Calculated densities of states near the Fermi level of crystals that contain palladium

Below are 20 crystals that contain palladium. Their densities of states near the Fermi level come from calculations with revTPSS in VASP. The crystal structures were relaxed with PBE before these calculations. Unlike the other columns, the mean atomic mass is not calculated. It is taken from the formula.

```
crystal	structure	DOS within 0.2 eV of the Fermi level (states/eV per atom)	mean atomic mass (u)
PdWSi	I4mm	0.92	106.12
Mn2Co3Pd3	P-4m2	0.91	75.74
NdPd2As2	I4/mmm	0.90	101.38
FeCoPd	I4mm	0.74	73.73
Co2Pd2Te2SeS	P3m1	0.74	87.12
Fe2CoPd	P4/mmm	0.59	69.26
Ni2Pd2Te2SeS	P3m1	0.58	87.06
NaPdPtSb	P3m1	0.53	111.56
Pd2Pt2Te2SeS	P3m1	0.50	121.15
BaPd2As2	I4/mmm	0.45	100.00
Au3Pd3Sn2	R-3m	0.39	143.45
CaPd2As2	I4/mmm	0.38	80.55
PdRuSiGe	P4mm	0.36	77.05
Cu3Pd3Sn2	R-3m	0.35	93.41
NiPdSi2	P2_1/m	0.34	55.32
Au2Pd	Cmcm	0.32	166.79
Cu3Ag2PdSn2	Pm	0.31	93.78
Cu3Au2PdSn2	Pm	0.29	116.05
Mg4ZnPd	C2/m	0.28	44.84
PdPt3Si4	I4mm	0.16	100.50
```

PdWSi has the highest density of states near the Fermi level in the table, at 0.92 states/eV per atom. PdPt3Si4 has the lowest density of states near the Fermi level, at 0.16 states/eV per atom. We see no clear link between the mean atomic mass and the density of states near the Fermi level here. Of the crystals in the table, 4 contain cobalt. On average, their density of states near the Fermi level is 0.74 states/eV per atom. For the remaining ones it is 0.44 states/eV per atom. The mean atomic mass of Mn2Co3Pd3 (75.74 u) is close to that of PdRuSiGe (77.05 u). The density of states near the Fermi level is not close, though. It is 0.91 states/eV per atom for Mn2Co3Pd3 and 0.36 states/eV per atom for PdRuSiGe.